Using Quantum ESPRESSO at the rev-vdW-DF2 level, we obtain the densities of states near the Fermi level for 8 crystals of space group Amm2 that contain oxygen. The table below summarizes them. The formula of each crystal fixes its mean atomic mass, so this column is not a computed result.

```
crystal  mean atomic mass (u)  DOS within 0.2 eV of the Fermi level (states/eV per atom)
CoNiO4                   30.3                                                        0.6
CrMoO6                   30.5                                                        0.1
CoCuO4                   31.1                                                        0.7
MoSeO6                   33.9                                                        0.3
CrTeO6                   34.4                                                        0.2
CoAgO4                   38.5                                                        0.7
ReMoO6                   47.3                                                        0.2
ReWO6                    58.3                                                        0.3
```

Across the table, the mean atomic mass and the density of states near the Fermi level vary without a recognizable pattern. If we separate the 3 crystals that contain cobalt from the rest, their mean density of states near the Fermi level is 0.7 states/eV per atom, against 0.2 states/eV per atom for the remainder.